For 10 films that contain cadmium, ionisation energy and minimum direct gap were calculated with WC, using GPAW 26.7.0. The results are tabulated below. Structures were relaxed beforehand with r2SCAN.

```
crystal	crystal structure	film	ionisation energy (eV)	minimum direct gap (eV)
CdF2(111)	fluorite	6.2 Å	8.222	3.47
ZnCdSe2(11-20)	R3m	4.1 Å	5.816	2.32
CdSe(10-10)	wurtzite	11.4 Å	5.697	1.10
ZnCdTeSe(11-20)	R3m	4.3 Å	5.599	2.08
Mg3Zn2CdTe6(10-10)	P31m	20.1 Å	5.511	1.65
Cd2PCl(11-20)	R3m	6.5 Å	5.390	1.38
Cd3TeSeS(100)	Imm2	6.5 Å	5.374	1.21
CdSiTeC(11-20)	R3m	5.8 Å	5.188	0.85
CdPbAsP(010)	Cc	12.9 Å	4.868	0.27
Cd2TeSe(100)	P4/nmm	4.2 Å	4.772	0.74
```

Of all entries, CdF2(111) shows the highest ionisation energy (8.222 eV) and Cd2TeSe(100) the lowest (4.772 eV). In most pairs of crystals, the one with the higher ionisation energy also has the larger minimum direct gap. The tendency does not hold for CdSe(10-10) and Mg3Zn2CdTe6(10-10). Despite a higher ionisation energy (5.697 eV against 5.511 eV), CdSe(10-10) has a smaller minimum direct gap, 1.10 eV against 1.65 eV.